**Band gaps of crystals of space group P3_221**

For 8 crystals of space group P3_221, the following table gives the band gaps as calculated with HSE06@PBE in GPAW. The atomic positions and cell shapes were relaxed in advance, using r2SCAN. The mean atomic mass is fixed by the formula, so it is not a calculated result like the rest.

```
crystal,band gap (eV),mean atomic mass (u)
CO2,8.55,14.7
SiO2,7.79,20.0
HfO2,6.03,70.2
GeO2,5.37,34.9
SnO2,3.42,50.2
S,3.25,32.1
HgTe,1.12,164.1
Te,0.71,127.6
```

The band gap ranges from 0.71 eV for Te up to 8.55 eV for CO2. On the whole, crystals with a larger band gap have a lower mean atomic mass, though not every pair follows this. HfO2 goes against this: its band gap is larger than that of S (6.03 eV against 3.25 eV), yet its mean atomic mass is higher (70.2 u against 32.1 u).